For 13 films with (110) faces that contain platinum the table gives maximum atomic spin moment and work function. The numbers were calculated with PBEsol, run in Quantum ESPRESSO.

```
crystal	crystal structure	film	max. spin moment of an atom (μB)	work function (eV)
NiPt(110)	P4/mmm	17.1 Å	0.84	5.4
CoNi2Pt3(110)	P4/mmm	5.7 Å	2.12	5.4
Ni2AuPt(110)	–	8 Å, Au at the surface	0.74	5.3
FeNi2Pt(110)	Pmmm	4.2 Å	3.00	5.2
FeNiPt2(110)	–	8 Å, Ni at the surface	3.09	5.2
Ni4PdPt(110)	–	8 Å, Pd at the surface	0.82	5.0
Ti2Co3Pt(110)	–	12 Å, Pt at the surface	1.38	5.0
AlCo2Pt(110)	Pmmm	4.3 Å	1.65	5.0
Fe3CoNiPt(110)	P4mm	3.7 Å	2.96	4.9
Co3PdPt2(110)	–	11 Å, Pd at the surface	2.09	4.9
Al4CoPtRu2(110)	P4/mmm	4.2 Å	1.25	4.8
FeNi4Pt(110)	–	8 Å, Fe at the surface	3.10	4.8
VPtSi(110)	–	8 Å, Si at the surface	1.54	4.6
```

Sorting by work function does not put the maximum atomic spin moment in any recognisable order.